### Crystals of space group Pm that contain nitrogen and their band gap and formation energy

Listed here are 10 crystals of space group Pm that contain nitrogen with their band gap and formation energy. The values come from calculations with PBEsol, run in Quantum ESPRESSO 7.5. Being fixed by the formula, the mean atomic mass is listed for reference and was not calculated.

```json
[
  {"crystal": "B8PN7", "band gap (eV)": 0.28, "formation energy (eV/atom)": -0.9895, "mean atomic mass (u)": 13},
  {"crystal": "SiC2N4", "band gap (eV)": 2.39, "formation energy (eV/atom)": 0.0773, "mean atomic mass (u)": 15},
  {"crystal": "Na2Li2ScNbN4", "band gap (eV)": 0.91, "formation energy (eV/atom)": -0.8608, "mean atomic mass (u)": 25},
  {"crystal": "YAl6GaN8", "band gap (eV)": 2.75, "formation energy (eV/atom)": -1.3006, "mean atomic mass (u)": 27},
  {"crystal": "YScAl4N6", "band gap (eV)": 1.22, "formation energy (eV/atom)": -1.3564, "mean atomic mass (u)": 27},
  {"crystal": "ScAl2InN4", "band gap (eV)": 2.24, "formation energy (eV/atom)": -1.1022, "mean atomic mass (u)": 34},
  {"crystal": "ScAl3In4N8", "band gap (eV)": 1.00, "formation energy (eV/atom)": -0.7127, "mean atomic mass (u)": 44},
  {"crystal": "Mg3Zn3W2N8", "band gap (eV)": 2.97, "formation energy (eV/atom)": -0.6466, "mean atomic mass (u)": 47},
  {"crystal": "ZrHfCN", "band gap (eV)": 0.00, "formation energy (eV/atom)": -1.5228, "mean atomic mass (u)": 74},
  {"crystal": "Cs2Rb2IN", "band gap (eV)": 0.00, "formation energy (eV/atom)": -0.2208, "mean atomic mass (u)": 96}
]
```

The band gap gives little guide to the formation energy here.

Compared with measurements, band gaps from PBEsol are usually too small.